Crystals of four elements: band gap, formation energy and effective electron mass

Given: the band gap, formation energy and effective electron mass of 13 crystals of four elements, as calculated with PBEsol in Quantum ESPRESSO 7.5.

```
crystal     structure  band gap (eV)  formation energy (eV/atom)  electron mass (mₑ)
GaInCu2S4         I-4          0.402                     -0.5669               0.075
Li5GaTeN2      P4/mmm          0.436                     -0.5039               0.209
Mg3HgTe3Se        R3m          0.756                     -0.7005               0.095
ScZn2Se3F       P-6m2          0.928                     -1.3215               0.404
TiGe2SnO6        P4mm          1.086                     -1.7421               0.475
AlGaCu2O4        P312          1.444                     -1.7451               0.547
Ba2SrTi3O9       Cmmm          1.817                     -3.2326               0.560
Y2ScAl2N5         R3m          2.164                     -1.3775               0.302
HfIn2GeO7          Cm          2.517                     -2.1520               0.364
Zr2HfSnO8         P-1          2.625                     -3.0581               0.546
VIn2PO8          Amm2          2.862                     -2.1006               0.527
HfCdAs2O8       I-4m2          2.867                     -1.7995               0.366
Ca3MgOF6       Pmn2_1          4.791                     -3.6451               0.532
```

Where the formation energy is higher, the effective electron mass tends to be smaller. TiGe2SnO6 and HfIn2GeO7 go against it. Although the formation energy of TiGe2SnO6 (-1.7421 eV/atom) is higher than that of HfIn2GeO7 (-2.1520 eV/atom), its effective electron mass (0.475 mₑ) is larger than the 0.364 mₑ of HfIn2GeO7. At 0.560 mₑ, the effective electron mass of Ba2SrTi3O9 is the largest. At 0.075 mₑ, that of GaInCu2S4 is the smallest.